**A table of density of states near the Fermi level and Fermi velocity for crystals with the bcc structure**

This table gathers density of states near the Fermi level and Fermi velocity for 9 crystals with the bcc structure. All of them came from r2SCAN calculations run in GPAW. The calculations started from structures that had already been relaxed with PBEsol.

| crystal | DOS within 0.2 eV of the Fermi level (states/eV per atom) | mean Fermi velocity (×10⁵ m/s) |
|---|---|---|
| Ta | 1.233 | 6.312 |
| Ni | 1.106 | 3.871 |
| Ru | 1.789 | 4.031 |
| W | 0.389 | 8.607 |
| Nb | 1.411 | 6.022 |
| Al | 0.398 | 16.467 |
| Cr | 0.595 | 5.791 |
| K | 0.671 | 9.057 |
| Mo | 0.570 | 8.417 |

Crystals with a higher Fermi velocity mostly had a lower density of states near the Fermi level. The tendency did not hold for Ta and Cr. Although Ta had the higher Fermi velocity, 6.312 ×10⁵ m/s against 5.791 ×10⁵ m/s, its density of states near the Fermi level was higher (1.233 states/eV per atom against 0.595 states/eV per atom). The comparison of Nb with Ni turned up a further case. The Fermi velocity of Nb was higher (6.022 ×10⁵ m/s versus 3.871 ×10⁵ m/s), and yet the density of states near the Fermi level of Nb was higher (1.411 states/eV per atom versus 1.106 states/eV per atom). The Fermi velocity ranged from 3.871 ×10⁵ m/s for Ni to 16.467 ×10⁵ m/s for Al.